# Niobium-doped crystals: distance to the site's neighbours, change in volume per atom and substitution energy

Calculations with PBEsol in VASP supply the distance to the site's neighbours, change in volume per atom and substitution energy of 9 niobium-doped crystals, and these values make up the table below.

| crystal | crystal structure | defect | mean distance to neighbours (Å) | change in volume (%) | substitution energy (eV) |
|---|---|---|---|---|---|
| Hf2Ge | I4/mcm | Nb-doped, cell of 24 atoms | 3.154 | -0.857 | 0.30 |
| ZrV2 | cubic Laves | Nb-doped, cell of 24 atoms | 2.998 | -0.983 | -0.20 |
| Re3N | Amm2 | Nb-doped, +3% biaxial strain in the (11-20) plane, cell of 32 atoms | 2.827 | 0.362 | -0.01 |
| OsSb2 | Pnnm | Nb-doped, cell of 24 atoms | 2.732 | 1.903 | 0.68 |
| TaP | I4_1md | Nb-doped, cell of 36 atoms | 2.517 | 0.034 | -0.18 |
| Hf3TiN4 | Pm-3m | Nb-doped, cell of 32 atoms | 2.277 | 0.446 | 1.29 |
| RuO2 | P4_2/mnm | Nb-doped, cell of 24 atoms | 1.985 | 2.064 | -4.66 |
| Li2ZrWO6 | R3 | Nb-doped, cell of 40 atoms | 1.984 | 0.624 | 0.59 |
| TiO2 | P3_121 | Nb-doped, cell of 27 atoms | 1.851 | 2.069 | 2.03 |

- On the whole, crystals with a larger change in volume per atom have a smaller distance to the site's neighbours.
- The tendency does not hold in every case. Compare Nb-doped OsSb2 and Nb-doped Hf3TiN4: the former has the larger change in volume per atom (1.903 % against 0.446 %), but its distance to the site's neighbours is larger (2.732 Å against 2.277 Å).
- Of the crystals in the table, Nb-doped TiO2 has the largest change in volume per atom, at 2.069 %, and Nb-doped ZrV2 the smallest, at -0.983 %.

The defects are taken to be neutral, and their energies refer to atoms exchanged with the pure elements.